# Results for films with (11-20) faces: work function and density of states near the Fermi level

For this report I calculated the work function and density of states near the Fermi level of 11 films with (11-20) faces with r2SCAN, using GPAW 26.7.0, and the results are collected in the table. For the geometry of each crystal I used structures relaxed earlier with PBE.

| crystal | crystal structure | film | work function (eV) | DOS within 0.2 eV of the Fermi level (states/eV per atom) |
|---|---|---|---|---|
| Si2GeC(11-20) | R3m | 6.9 Å | 4.60 | 0.2 |
| Li3GaIn(11-20) | – | 9 Å, In at the surface | 3.87 | 0.3 |
| CaSi2(11-20) | – | 8 Å, Ca at the surface | 3.87 | 0.3 |
| Li6Ga2InHg(11-20) | – | 9 Å, Hg at the surface | 3.71 | 0.3 |
| In2SbP(11-20) | R-3m | 8.0 Å | 4.17 | 0.3 |
| InAgAu3(11-20) | P3m1 | 6.9 Å | 4.59 | 0.4 |
| SrAlGe(11-20) | P-6m2 | 10.8 Å | 3.79 | 0.4 |
| LiCuPb(11-20) | P6_3/mmc | 4.7 Å | 3.98 | 0.5 |
| NbN(11-20) | WC type | 8.9 Å | 4.16 | 0.5 |
| TaAl(11-20) | R-3m | 8.8 Å | 3.78 | 0.6 |
| LiHfGa(11-20) | P-6m2 | 11.0 Å | 4.04 | 0.9 |

The work function ranges from 3.71 eV for Li6Ga2InHg(11-20) to 4.60 eV for Si2GeC(11-20). For these crystals, knowing the density of states near the Fermi level does not tell me much about the work function.